## Comparing mean nearest-neighbour distances among crystals of two elements

The table below lists the calculated mean nearest-neighbour distances of 8 crystals of two elements, obtained with revPBE in SIESTA. Note on the columns: the mean atomic mass is derived from the formula, not from the calculations.

```
crystal    structure  mean nearest-neighbour distance (Å)  mean atomic mass (u)
NbRe2      CdI2 type                                 2.73                   155
IrRu       CsCl type                                 2.69                   147
IrSe2         rutile                                 2.50                   117
GaSb     zinc blende                                 2.73                    96
InNi2       P6_3/mmc                                 2.57                    77
SnO2          C222_1                                 1.99                    50
LaH3           Fm-3m                                 2.43                    35
GeO2        P4_12_12                                 1.80                    35
```

There is a general trend for the mean atomic mass to be higher where the mean nearest-neighbour distance is larger. GaSb does not fit this tendency: its mean nearest-neighbour distance is larger than that of IrRu (2.73 Å against 2.69 Å), yet its mean atomic mass is lower (96 u against 147 u).